## Calculated values of minimum optical phonon frequency, lattice parameter a, band gap and bulk modulus, crystals with the half-Heusler structure that contain palladium

Below are the minimum optical phonon frequency, lattice parameter a, band gap and bulk modulus of 6 crystals with the half-Heusler structure that contain palladium. All values come from r2SCAN calculations run in VASP.

```
crystal  min. optical phonon at Γ (cm⁻¹)  a (Å)  band gap (eV)  bulk modulus (GPa)
PdPtSi                               179   5.69          0.000                 203
HfPdSi                               198   6.03          0.799                 159
ScPdSb                               168   6.35          0.342                 109
YPdGe                                109   6.39          0.000                  96
YCdPd                                115   6.63          0.000                  76
YInPd                                109   6.65          0.000                  81
```

Of the crystals in the table, PdPtSi has the highest bulk modulus, at 203 GPa, and YCdPd has the lowest bulk modulus, at 76 GPa. Crystals with a higher bulk modulus tend to have a smaller lattice parameter a, though not without exception. The tendency does not hold for YInPd and YCdPd. Although YInPd has a higher bulk modulus (81 GPa against 76 GPa), its lattice parameter a is larger (6.65 Å against 6.63 Å).